Here 7 crystals that contain cobalt appear with their density, volume per atom and density of states near the Fermi level, each computed with PBEsol using the unnamed plane-wave code.

\begin{tabular}{lrrrr}
\hline
crystal & structure & density (g/cm³) & volume per atom (Å³) & DOS within 0.2 eV of the Fermi level (states/eV per atom) \\
\hline
CoNi3Si4 & Pm & 6.157 & 11.7 & 0.26 \\
Co2PtIrSi4 & Pm & 9.881 & 13.0 & 0.29 \\
Co3Ru2Si5 & P4/mmm & 7.697 & 11.2 & 0.50 \\
KYCoO3 & Imm2 & 5.136 & 12.7 & 0.55 \\
Co3PtSi4 & Amm2 & 8.553 & 11.8 & 0.59 \\
TiCoF6 & Fm-3m & 3.197 & 14.3 & 0.81 \\
NbCoMo & Ima2 & 9.567 & 14.3 & 1.09 \\
\hline
\end{tabular}

The density of states near the Fermi level peaks at 1.09 states/eV per atom for NbCoMo and bottoms out at 0.26 states/eV per atom for CoNi3Si4. In most pairs of crystals, the one with the higher density of states near the Fermi level also has the larger volume per atom.

Co3PtSi4 and Co2PtIrSi4 go against this tendency: Co3PtSi4 has the higher density of states near the Fermi level (0.59 states/eV per atom against 0.29 states/eV per atom), yet its volume per atom is smaller (11.8 Å³ against 13.0 Å³). Averaged over the 4 crystals that contain silicon, the density of states near the Fermi level is 0.41 states/eV per atom. The remaining crystals average 0.82 states/eV per atom.